## The mean nearest-neighbour distance, phonon-limited resistivity at 300 K and elastic constant C11 of crystals that contain aluminium

What follows is a table of 6 crystals that contain aluminium with their mean nearest-neighbour distance, phonon-limited resistivity at 300 K and elastic constant C11, each value calculated with PBEsol in the unnamed plane-wave code.

\begin{tabular}{lrrrr}
\hline
crystal & structure & mean nearest-neighbour distance (Å) & resistivity from phonons at 300 K (μΩ cm) & C11 (GPa) \\
\hline
TiAlWC & P-3m1 & 2.265 & 19.2 & 306.91 \\
AlCuRh & half-Heusler & 2.433 & 21.1 & 162.10 \\
Al3CoNiRu & P4mm & 2.493 & 10.0 & 297.86 \\
AlCu2Ru & F-43m & 2.529 & 8.6 & 215.37 \\
TaAlIr2 & P4/mmm & 2.636 & 7.7 & 489.61 \\
AlAg7 & Fm-3m & 2.856 & 4.6 & 149.51 \\
\hline
\end{tabular}

The mean nearest-neighbour distance tends to move opposite to the phonon-limited resistivity at 300 K, in the sense that crystals whose phonon-limited resistivity at 300 K is higher mostly have a smaller mean nearest-neighbour distance. An example that does not follow the pattern is AlCuRh, whose phonon-limited resistivity at 300 K of 21.1 μΩ cm exceeds the 19.2 μΩ cm of TiAlWC, while the mean nearest-neighbour distance of AlCuRh (2.433 Å) is larger than that of TiAlWC (2.265 Å). The largest mean nearest-neighbour distance belongs to AlAg7 and the smallest mean nearest-neighbour distance belongs to TiAlWC, with values of 2.856 Å and 2.265 Å.